Each row is one of 16 crystals that contain scandium, with its bulk modulus and Debye temperature as calculated with PET-MAD-S 1.6+D3(BJ) in UPET.

| crystal | structure | bulk modulus (GPa) | elastic Debye temperature (K) |
|---|---|---|---|
| Li2ScBiS4 | C2/m | 50.84 | 344 |
| YSc2F9 | P-3m1 | 89.61 | 469 |
| ScInN2 | R3m | 138.36 | 411 |
| Y2Sc2GaInN6 | C2 | 162.70 | 451 |
| Y6ScAlN8 | C2/m | 163.84 | 615 |
| YSc4AlN6 | Pm | 179.55 | 808 |
| YSc2InN4 | P2/m | 179.80 | 658 |
| YSc2Al3N6 | P2/m | 181.55 | 851 |
| YScGaN3 | Pmmm | 189.12 | 609 |
| YSc5N6 | P2/m | 189.52 | 844 |
| Y2Sc3Al2N7 | R3m | 194.98 | 793 |
| ScInN2 | I4_1/amd | 200.36 | 628 |
| Sc3AlIn2N6 | Cm | 208.09 | 709 |
| Sc5GaN6 | C2/m | 208.64 | 835 |
| YSc4Al4GaN10 | C2 | 215.91 | 863 |
| ScAl3B2N6 | P1 | 237.52 | 975 |

Of all the crystals here, ScAl3B2N6 gives the highest Debye temperature, 975 K, and Li2ScBiS4 the lowest Debye temperature, 344 K. On the whole, bulk modulus and Debye temperature go up together, in the sense that crystals whose bulk modulus is higher mostly have a higher Debye temperature. Take Sc3AlIn2N6 and YSc2Al3N6, though. The bulk modulus of Sc3AlIn2N6 is higher, 208.09 GPa to 181.55 GPa, but its Debye temperature, at 709 K, is lower than the 851 K of YSc2Al3N6.